For 16 crystals that contain germanium, the table gives the formation energy and density of states near the Fermi level as PW91 calculations in SIESTA 5.4.2 yield them.

```
crystal             formation energy (eV/atom)  DOS within 0.2 eV of the Fermi level (states/eV per atom)
Ni2Pd2SiGe3 (Pm)                       -0.3420                                                        0.3
Ni2SiGe (Pmn2_1)                       -0.3428                                                        0.3
TaCoSi2Ge2 (R3m)                       -0.0715                                                        0.4
Pt2SiGe (Pmn2_1)                       -0.5209                                                        0.2
GePb (zinc blende)                      0.2386                                                        0.2
LuPdGe (P6_3mc)                        -0.8837                                                        0.7
SrSi2Ge2 (P-3m1)                       -0.1812                                                        0.2
NiIrGe2 (P2_1/m)                       -0.2611                                                        0.3
Co2Ni2Si3Ge (Pm)                       -0.4158                                                        0.4
Co3NiSi3Ge (Pm)                        -0.3925                                                        0.5
HfCoSi2Ge2 (R3m)                       -0.2401                                                        0.3
Ti3Ir3Si2Ge (P-6)                      -0.8847                                                        0.8
NiPd3Si3Ge (Pm)                        -0.4348                                                        0.3
Ti3Co3Si2Ge (P-6)                      -0.7100                                                        0.8
SiGe2Pb3 (P3m1)                         0.3087                                                        0.2
BaGe2P2 (I4/mmm)                       -0.3556                                                        0.4
```

SiGe2Pb3 has the highest formation energy in the table, 0.3087 eV/atom, and Ti3Ir3Si2Ge the lowest, -0.8847 eV/atom. A higher density of states near the Fermi level usually goes with a lower formation energy, although the trend is not strict. TaCoSi2Ge2 and Pt2SiGe run against this trend: TaCoSi2Ge2 has the higher density of states near the Fermi level (0.4 states/eV per atom against 0.2 states/eV per atom), yet its formation energy is higher, -0.0715 eV/atom against -0.5209 eV/atom.